MACE-MPA-0 calculations in MACE 0.3.16 give the distance to the site's neighbours and change in volume per atom of the 17 point defects in crystals that contain strontium listed here.

| crystal | crystal structure | defect | mean distance to neighbours (Å) | change in volume (%) |
|---|---|---|---|---|
| SrRu2PbO6 | Imm2 | 4.17% N | 1.82 | 0.101 |
| Sr2CN2Cl2 | C2/m | 12.5% S | 1.62 | 3.323 |
| Sr2PdO3 | Immm | Fe-doped, cell of 30 atoms | 1.99 | 0.059 |
| Sr2CuTeO6 | I4/m | 16.7% N | 1.89 | -0.510 |
| SrAl4 | I4/mmm | 2.78% Ge | 2.66 | -0.258 |
| SrNiAgAs2 | I-4m2 | 10% P, +2% biaxial strain in the (001) plane | 2.40 | -1.151 |
| Sr2HfTiO6 | I4/m | 8.33% N | 2.00 | 0.709 |
| SrAg4PbO4 | C2 | P-doped, cell of 30 atoms | 2.30 | 3.385 |
| Sr3V2O8 | R-3m | 25% Sn | 1.95 | 3.510 |
| SrCu2As2 | I4/mmm | Li-doped, cell of 25 atoms | 2.54 | 0.370 |
| SrTi3Pb2O9 | P4mm | 16.7% V | 1.93 | -0.164 |
| SrAuSi3 | I4mm | Cd-doped, +0.75% biaxial strain in the (001) plane, cell of 45 atoms | 2.65 | 0.593 |
| SrFeCO2 | P4/mmm | Ni-doped, cell of 30 atoms | 2.01 | -0.156 |
| SrRuP2O8 | C2/m | 3.12% N | 1.64 | -0.037 |
| SrInCdSb2 | P3m1 | 25% Sn | 2.95 | -2.178 |
| SrNb2PbO6 | P4/mmm | P-doped, cell of 30 atoms | 2.31 | 2.932 |
| Sr4PtO6 | R-3c | Fe-doped, cell of 44 atoms | 2.10 | -0.015 |

Here the change in volume per atom says little about the distance to the site's neighbours. At 2.95 Å, the distance to the site's neighbours of SrInCdSb2 with 25% Sn is the largest in the table. At 1.62 Å, that of Sr2CN2Cl2 with 12.5% S is the smallest. Similar change in volume per atom does not mean similar distance to the site's neighbours: Sr2CN2Cl2 with 12.5% S and P-doped SrAg4PbO4 have 3.323 % and 3.385 %, but 1.62 Å and 2.30 Å.